### Data set on crystals of two elements: formation energy and mean nearest-neighbour distance

In the table, 13 crystals of two elements are listed together with their formation energy and mean nearest-neighbour distance, obtained from LDA calculations performed in CP2K.

```
crystal,structure,formation energy (eV/atom),mean nearest-neighbour distance (Å)
AgSn,P4mm,0.10,2.9124
AlSb,P4/nmm,0.19,2.9321
CdSe,rock salt,-0.45,2.7963
K2Te3,Pnma,-0.73,3.0883
Ge7Sn,R3,0.14,2.4538
Si5Pb,P-1,0.18,2.3641
SnC,R-3m,0.85,1.8572
Sn2C,P3m1,0.70,2.2820
Al2Ni,P-3m1,-0.33,2.4197
TiC,rock salt,-0.95,2.1284
VN,WC type,-1.69,2.0282
Si13Ge,R3,0.00,2.3346
NiSi,Pmmn,-0.48,2.2969
```

- The lowest formation energy was calculated for VN, -1.69 eV/atom, whereas SnC reaches the highest formation energy in the set, 0.85 eV/atom.
- When the mean nearest-neighbour distance is compared with the formation energy across the table, no systematic trend emerges.
- Separating the 4 crystals that contain tin from the others gives mean formation energies of 0.45 eV/atom and -0.47 eV/atom, respectively.